Results for point defects in crystals that contain tin: distance to the site's neighbours and change in volume per atom

The table below lists distance to the site's neighbours and change in volume per atom for 8 point defects in crystals that contain tin, all calculated with LDA in ABINIT.

| crystal | crystal structure | defect | mean distance to neighbours (Å) | change in volume (%) |
|---|---|---|---|---|
| TiSnS4 | P-3m1 | 25% As | 2.6143 | −1.64 |
| ZrSnSe3S | P3m1 | 16.7% Sb, +2.4% biaxial strain in the (0001) plane | 3.0137 | −0.51 |
| SnC | P6_3mc | 25% N | 2.1665 | 0.94 |
| GeSn | P3m1 | 25% In, +1% biaxial strain in the (0001) plane | 2.7604 | 1.39 |
| GeSn5N8 | F-43m | 20% Sb | 2.0789 | 2.38 |
| ZrSnS4 | P3m1 | 25% Sb | 3.0259 | 4.57 |
| SiSn | Pmma | 25% Sb | 2.7552 | 7.91 |
| Ba2TiSnO6 | Fm-3m | 16.7% P | 2.3982 | 13.21 |

For these crystals, the change in volume per atom does not follow the distance to the site's neighbours in any consistent way. With distances to the site's neighbours of 2.7604 Å and 2.7552 Å, GeSn with 25% In and SiSn with 25% Sb are almost alike in this respect, yet their changes in volume per atom differ clearly (1.39 % and 7.91 %). Among the crystals that contain sulfur, 3 in number, the mean change in volume per atom is 0.81 %. For the other crystals it is 5.17 %. At one end of the change in volume per atom range we find Ba2TiSnO6 with 16.7% P with 13.21 %, and at the other end TiSnS4 with 25% As with −1.64 %.